Band gap, volume per atom and density of crystals of space group Imm2

The table lists the band gap, volume per atom and density of 7 crystals of space group Imm2, all calculated with PBE+D3(BJ) in CP2K 2026.2.

```
crystal      band gap (eV)  volume per atom (Å³)  density (g/cm³)
In3SbP2               0.00                  28.7             5.09
Al2InSbAs2            0.52                  26.5             4.61
Ga2In3As3P2           0.00                  25.2             5.08
Ga3SbP2               0.57                  23.0             4.73
Al3SbP2               0.71                  22.9             3.20
Na2La2SeO3            2.37                  21.5             4.35
B3SbP2                0.63                  13.3             4.49
```

The volume per atom ranges from 13.3 Å³ for B3SbP2 up to 28.7 Å³ for In3SbP2. The volume per atom and the band gap largely run against each other: a larger volume per atom usually comes with a smaller band gap. Not every pair fits, however. Compared with Ga2In3As3P2, Al2InSbAs2 has the larger volume per atom, 26.5 Å³ against 25.2 Å³, and still its band gap of 0.52 eV is larger than the 0.00 eV of Ga2In3As3P2. The 3 crystals that contain indium have a mean volume per atom of 26.8 Å³, against 20.2 Å³ for the others. Going down the group in the series B3SbP2 13.3 Å³, Al3SbP2 22.9 Å³, Ga3SbP2 23.0 Å³, In3SbP2 28.7 Å³, the volume per atom increases steadily.